# Films with (010) faces that contain mercury: calculated surface energy, mean nearest-neighbour distance and band gap

For 11 films with (010) faces that contain mercury, the surface energy, mean nearest-neighbour distance and band gap were calculated with PBE using VASP, and the results are collected in the following table.

| crystal | crystal structure | film | surface energy (J/m²) | mean nearest-neighbour distance (Å) | band gap (eV) |
|---|---|---|---|---|---|
| Zn3HgS4(010) | Cm | 5.9 Å | 0.30 | 2.33 | 2.083 |
| ZnCdHgS3(010) | Cm | 4.1 Å | 0.21 | 2.35 | 1.900 |
| ZnCdHg2S4(010) | Cm | 4.1 Å | 0.18 | 2.39 | 1.696 |
| Zn3CdHg2Se6(010) | Cm | 12.7 Å | 0.16 | 2.51 | 0.895 |
| Cd3HgSe2S2(010) | Cm | 8.6 Å | 0.22 | 2.56 | 1.348 |
| Zn2Hg3Te4Se(010) | Cm | 9.0 Å | 0.13 | 2.64 | 0.876 |
| Hg3TeSe2(010) | Imm2 | 6.8 Å | 0.16 | 2.69 | 0.503 |
| ZnHg2Te3(010) | Imm2 | 13.7 Å | 0.11 | 2.73 | 0.535 |
| ZnCdHgTe3(010) | Imm2 | 6.9 Å | 0.19 | 2.74 | 1.141 |
| Mg2CdHgTe4(010) | Cm | 9.3 Å | 0.22 | 2.79 | 1.578 |
| Hg(010) | bcc | 14.1 Å | 0.10 | 3.36 | 0.000 |

On the whole, the band gap follows the surface energy, with crystals of higher surface energy mostly showing a larger band gap. A counterexample is provided by Cd3HgSe2S2(010), whose surface energy of 0.22 J/m² is higher than the 0.18 J/m² of ZnCdHg2S4(010), while its band gap of 1.348 eV is smaller than that of ZnCdHg2S4(010), which is 1.696 eV. Of the crystals listed, Zn3HgS4(010) has the highest surface energy (0.30 J/m²), while the lowest surface energy belongs to Hg(010) (0.10 J/m²).